Crystals that contain magnesium: Young's modulus, elastic constant C12 and minimum optical phonon frequency

This table presents the Young's modulus, elastic constant C12 and minimum optical phonon frequency of 13 crystals that contain magnesium. The values were computed with PET-OMAD-S using UPET.

| crystal | structure | Young's modulus (GPa) | C12 (GPa) | min. optical phonon at Γ (cm⁻¹) |
|---|---|---|---|---|
| MgZnO2 | R-3m | 224 | 111 | 174 |
| MgAlAg2 | Heusler | 70 | 80 | 87 |
| LiMg2Pt | P6_3/mmc | 66 | 52 | 64 |
| MgZn3Te2S2 | P3m1 | 60 | 43 | 35 |
| MgCdSe2 | R-3m | 86 | 41 | 73 |
| Mg3Sn | Cu3Au type | 67 | 39 | 152 |
| MgSiGe | R3m | 86 | 37 | 161 |
| BaMg2P2 | P-3m1 | 90 | 32 | 106 |
| CaMg2BiAs | P3m1 | 66 | 31 | 82 |
| Mg2FeH6 | Fm-3m | 148 | 30 | 209 |
| Ca2Mg3Si | R-3m | 50 | 23 | 102 |
| Mg2ZnTe3 | I-4m2 | 38 | 21 | 43 |
| KMgBi | P4/nmm | 31 | 9 | 51 |

Of all the entries, MgZnO2 shows the highest Young's modulus (224 GPa) and KMgBi the lowest (31 GPa). A higher minimum optical phonon frequency is usually accompanied by a higher Young's modulus in this table. Not every crystal fits. Ca2Mg3Si has a higher minimum optical phonon frequency than MgCdSe2 (102 cm⁻¹ against 73 cm⁻¹), but a lower Young's modulus (50 GPa against 86 GPa).